Band gap and effective electron mass across crystals that contain oxygen

The table lists the band gap and effective electron mass of 9 crystals that contain oxygen. All values were calculated with optB88-vdW in SIESTA. Before the calculations, each structure was relaxed with PBEsol.

```
crystal      structure  band gap (eV)  electron mass (mₑ)
GaIn3O6             Pm            0.9                0.15
ScTaPb2O6         Pmm2            2.6                0.33
NaLaSn2O6       P4/mmm            1.5                0.20
K2BiPCO7        P2_1/m            3.9                1.06
AlInO3             R3c            2.5                0.29
K2PNO6              Pm            3.0                1.71
BaSr2Hf3O9      P4/mmm            3.7                0.46
MgGa3InCdO8        R3m            2.0                0.23
KLa2TaO6        P2_1/c            4.1                1.05
```

As a rule, a larger band gap comes with a larger effective electron mass here, with some exceptions. KLa2TaO6 and K2PNO6 go against this. KLa2TaO6 has the larger band gap (4.1 eV against 3.0 eV), yet its effective electron mass is smaller (1.05 mₑ against 1.71 mₑ). The largest band gap belongs to KLa2TaO6 (4.1 eV), the smallest band gap to GaIn3O6 (0.9 eV). Crystals that contain potassium (3 of them) average 3.7 eV in band gap, against 2.2 eV for the remainder.